For 15 crystals that contain silver, the volume per atom and entropy at 298 K given here come from PET-OMAD-S calculations run in UPET.

| crystal | volume per atom (Å³) | entropy at 298 K (J/(K·mol of atoms)) |
|---|---|---|
| BaAgBi (P6_3/mmc) | 32.08 | 53 |
| Cu3AgI4 (P-43m) | 28.13 | 47 |
| Y3AgIr2 (P-3m1) | 20.30 | 43 |
| NaAg2 (cubic Laves) | 20.16 | 42 |
| TiInAg2 (Heusler) | 17.50 | 41 |
| Mg4Ag4BiSb3 (P-43m) | 23.00 | 41 |
| Mg4Ag3AuSb4 (P-43m) | 22.55 | 41 |
| Mg3CdAg4 (Im-3m) | 17.76 | 40 |
| CaAgTeF (P4/nmm) | 20.12 | 39 |
| Ag3Pd (Cu3Au type) | 16.03 | 39 |
| Li2MgAg3 (P-3m1) | 16.03 | 36 |
| Mg2NiAgSb2 (P-4m2) | 20.24 | 35 |
| LiAlAg2 (Heusler) | 15.17 | 33 |
| Al3Ag (P-6m2) | 16.25 | 32 |
| InAgO2 (P6_3/mmc) | 14.68 | 27 |

BaAgBi has the highest entropy at 298 K in the table (53 J/(K·mol of atoms)), and InAgO2 has the lowest entropy at 298 K (27 J/(K·mol of atoms)). Where the entropy at 298 K is higher, the volume per atom is mostly larger too. Compare TiInAg2 with Mg2NiAgSb2: the entropy at 298 K is 41 J/(K·mol of atoms) against 35 J/(K·mol of atoms), while the volume per atom is 17.50 Å³ against 20.24 Å³, so the volume per atom of TiInAg2 is smaller despite its higher entropy at 298 K.